This table covers 9 sheets that contain selenium. Its columns give the effective electron mass and minimum direct gap. The numbers come from GLLB-SC calculations run in GPAW 26.7.0. Before these calculations, the structures were relaxed. The method used for that step was rev-vdW-DF2.

```
crystal            form  electron mass (mₑ)  minimum direct gap (eV)
MoTeSe         3 layers                0.62                    1.500
W2Te3Se        2 layers                0.54                    1.513
GeSnSeS        3 layers                0.53                    1.532
Ge4TeSeS2      2 layers                0.22                    1.577
Mo2SeS3        2 layers                0.51                    1.623
Sn2SeS     single layer                0.22                    1.867
MoSe2          2 layers                0.67                    1.975
PbSe           2 layers                0.15                    2.066
PdSeO3     single layer                3.06                    2.392
```

The effective electron mass does not rise or fall in any clear way with the minimum direct gap. For these crystals, the two seem unrelated. Which crystal has the largest effective electron mass? The answer is PdSeO3, with 3.06 mₑ. The smallest effective electron mass is found for PbSe, with 0.15 mₑ.